This table lists 9 crystals that contain strontium with their formation energy and Young's modulus. All values were calculated with r2SCAN in the unnamed plane-wave code.

```
crystal              formation energy (eV/atom)  Young's modulus (GPa)
Sr4GeSnO8 (C2/m)                         -2.656                  191.6
BaSrZrTiO6 (I-4)                         -3.499                  247.7
BaSr2CaSb2O (I4mm)                       -1.806                   59.2
BaSrAgSbO6 (I-4)                         -1.904                  118.1
Sr3MgO4 (P4/mmm)                         -2.789                  152.4
BaSrBiCl (P4/mmm)                        -1.757                   43.7
SrNiWAs2 (I-4m2)                         -0.501                   67.1
SrCdSi (P-6m2)                           -0.398                   76.2
SrAl2 (cubic Laves)                      -0.292                   97.3
```

As a tendency, formation energy drops as Young's modulus grows. Entries with a higher Young's modulus generally show a lower formation energy. For SrAl2 and BaSr2CaSb2O the tendency is reversed: Young's modulus 97.3 GPa against 59.2 GPa, formation energy -0.292 eV/atom against -1.806 eV/atom, so SrAl2 has the higher Young's modulus but the higher formation energy. For the crystals that contain oxygen, 5 in number, the mean formation energy is -2.531 eV/atom. The rest come to -0.737 eV/atom.